This table gathers degree of spin polarisation near the Fermi level, mean nearest-neighbour distance and lattice parameter c for 6 crystals of space group P-6. All of them came from PBEsol calculations run in GPAW 26.7.0.

| crystal | degree of spin polarisation (%) | mean nearest-neighbour distance (Å) | c (Å) |
|---|---|---|---|
| Ta2CrN3 | 70 | 2.04 | 2.83 |
| Co3Pd3Si2Ge | 47 | 2.36 | 3.59 |
| Nb3Co3Si2Ge | 10 | 2.43 | 3.65 |
| Pd3Ru3Si2Ge | 1 | 2.44 | 3.64 |
| Nb3Co3SiGe2 | 16 | 2.44 | 3.67 |
| Zr3Co3SiGe2 | 5 | 2.52 | 3.86 |

Where the mean nearest-neighbour distance was larger, the degree of spin polarisation near the Fermi level was usually lower. The tendency did not hold for Nb3Co3SiGe2 and Nb3Co3Si2Ge. Although Nb3Co3SiGe2 had the larger mean nearest-neighbour distance, 2.44 Å against 2.43 Å, its degree of spin polarisation near the Fermi level was higher (16 % against 10 %). The degree of spin polarisation near the Fermi level ranged from 1 % for Pd3Ru3Si2Ge to 70 % for Ta2CrN3. Calculations of this kind did not show whether all of these crystals could actually be made, and some of them existed only on paper.